Volumes per atom for crystals of two elements

For 9 crystals of two elements, the volumes per atom were calculated in Quantum ESPRESSO with PBEsol+rVV10. The results are tabulated here. The column of mean atomic mass comes from the chemical formula alone.

```json
[
  {"crystal": "TiAu (CsCl type)", "mean atomic mass (u)": 122, "volume per atom (Å³)": 16.21},
  {"crystal": "TaRu (P4/mmm)", "mean atomic mass (u)": 141, "volume per atom (Å³)": 15.22},
  {"crystal": "WMo (Cmmm)", "mean atomic mass (u)": 140, "volume per atom (Å³)": 15.30},
  {"crystal": "AgAu (WC type)", "mean atomic mass (u)": 152, "volume per atom (Å³)": 16.20},
  {"crystal": "PbO (P4/nmm)", "mean atomic mass (u)": 112, "volume per atom (Å³)": 17.98},
  {"crystal": "MoGe2 (I4/mmm)", "mean atomic mass (u)": 80, "volume per atom (Å³)": 14.53},
  {"crystal": "MnPt3 (Cu3Au type)", "mean atomic mass (u)": 160, "volume per atom (Å³)": 14.11},
  {"crystal": "MgSe (zinc blende)", "mean atomic mass (u)": 52, "volume per atom (Å³)": 25.50},
  {"crystal": "TiAs (NiAs type)", "mean atomic mass (u)": 61, "volume per atom (Å³)": 16.77}
]
```

A larger volume per atom mostly goes with a lower mean atomic mass in this table. AgAu has a larger volume per atom than MoGe2 (16.20 Å³ against 14.53 Å³). Its mean atomic mass is nevertheless higher: 152 u against 80 u. MgSe has the largest volume per atom in the table (25.50 Å³), and MnPt3 has the smallest volume per atom (14.11 Å³).